In the table below are the defect formation energy and maximum shift of a host atom of 14 point defects in crystals that contain ruthenium. These values were not taken from elsewhere but calculated by us with r2SCAN in the unnamed plane-wave code.

\begin{tabular}{lrrrr}
\hline
crystal & crystal structure & defect & defect formation energy (eV) & max. shift of a host atom (Å) \\
\hline
RhRu3 & P-6m2 & Ru-on-Rh antisite, cell of 36 atoms & -0.1 & 0.0 \\
Al3Rh2Ru & P4/mmm & Rh-on-Ru antisite, cell of 24 atoms & -1.0 & 0.0 \\
Ru6WMo & Amm2 & Ru-on-W antisite, −4.5\% biaxial strain in the (11-20) plane, cell of 32 atoms & -0.1 & 0.0 \\
Ti5Ru4W & P4/mmm & Ti-on-W antisite, cell of 40 atoms & -0.2 & 0.0 \\
Nb7Ru & I4/mmm & Nb vacancy (site 1 of 3), cell of 31 atoms & 2.4 & 0.1 \\
ZrRu & CsCl type & Zr-on-Ru antisite, cell of 32 atoms & 1.3 & 0.1 \\
Mg2Ga3Ru & R-3m & Ga-on-Ru antisite, cell of 24 atoms & 2.1 & 0.1 \\
Al6Co3NiRu2 & Pmmm & Al vacancy (next to 6 Al, 4 Co, 2 Ni and 2 Ru), cell of 23 atoms & 3.9 & 0.1 \\
RuWSi & P-62m & W-on-Si antisite (3-fold site), cell of 27 atoms & 2.2 & 0.1 \\
TiVRuC & P-3m1 & Ti vacancy, cell of 31 atoms & 5.0 & 0.1 \\
V15Ru & Pm-3m & V vacancy (site 4 of 4), cell of 31 atoms & 2.7 & 0.2 \\
ZrNiRuSi2 & I-4m2 & Ni vacancy, cell of 24 atoms & 2.3 & 0.2 \\
RuAs2 & Pnnm & N interstitial, cell of 25 atoms & 3.1 & 0.3 \\
BaSrRu2O6 & Amm2 & Ru interstitial, cell of 31 atoms & 2.2 & 0.5 \\
\hline
\end{tabular}

On the whole, crystals with a higher defect formation energy also tend to have a larger maximum shift of a host atom, although the trend is not without exceptions. The comparison between the Ti vacancy in TiVRuC and the Ru interstitial in BaSrRu2O6 runs the other way. Although the defect formation energy of the Ti vacancy in TiVRuC is higher, at 5.0 eV against 2.2 eV, its maximum shift of a host atom is smaller, at 0.1 Å against 0.5 Å. Another pair that departs from the tendency is the Al vacancy in Al6Co3NiRu2 and the Ni vacancy in ZrNiRuSi2. Although the defect formation energy of the Al vacancy in Al6Co3NiRu2 is higher, at 3.9 eV compared with 2.3 eV, its maximum shift of a host atom is smaller, with 0.1 Å against 0.2 Å for the Ni vacancy in ZrNiRuSi2. The highest defect formation energy in the table belongs to the Ti vacancy in TiVRuC (5.0 eV), and the lowest to the Rh-on-Ru antisite in Al3Rh2Ru (-1.0 eV). On average, the defect formation energy is 0.6 eV among the 3 crystals that contain tungsten, compared with 2.2 eV among the rest of the table. The defects are taken to be neutral, and the energies quoted assume that atoms are exchanged with the pure elements.